Survey of band gaps in crystals of four elements

Using GPAW with PBEsol, we computed the band gaps for a set of 19 crystals of four elements, listed in the table that follows. Structural relaxation was done in a separate step with PBE, ahead of these calculations. Mean atomic masses are included for reference. They come from the formulas, not from the calculations. These results don't show which of the crystals can be made in practice, and a few of them exist only on paper.

```
crystal,mean atomic mass (u),band gap (eV)
GeBiSbTe4 (I-4m2),131,0.00
Ga2In2Te3Se (Fmm2),104,0.00
Cs2Ag2I3Cl3 (Fmm2),97,0.22
Hf2VWSi4 (Pmmm),88,0.00
LaMnCoGe2 (I-4m2),80,0.00
Zn4TeSe2S (Aem2),72,1.03
ScZn2CuSe4 (I-42m),69,1.22
K2ZrZnSe4 (F-43m),69,1.30
BaSrHf2O6 (Imm2),68,3.75
CrAgWS4 (P2/m),67,0.00
CrAg6SiO8 (R3),53,0.93
AlGaInP3 (Imm2),51,1.30
MgZnSeS (Pmm2),50,1.84
SrTi2PbO6 (P4/mmm),49,1.85
Al4In4P3N5 (Pm),46,0.00
CaTi2PbO6 (I-42m),44,1.88
TiSiSn2O8 (C2/m),37,1.64
YAl2GaO6 (R3),31,3.99
ScGa2B3N6 (P3m1),25,1.33
```

There is a general tendency for a higher mean atomic mass to come with a smaller band gap, with some exceptions. Compare K2ZrZnSe4 with Al4In4P3N5: the mean atomic mass is higher for K2ZrZnSe4 (69 u against 46 u), while the band gap is larger (1.30 eV against 0.00 eV). BaSrHf2O6 and ScGa2B3N6 break the pattern as well: BaSrHf2O6 has the higher mean atomic mass (68 u against 25 u), yet its band gap is larger than that of ScGa2B3N6 (3.75 eV against 1.33 eV). The mean band gap is 2.34 eV among the 6 crystals that contain oxygen and 0.63 eV among the rest.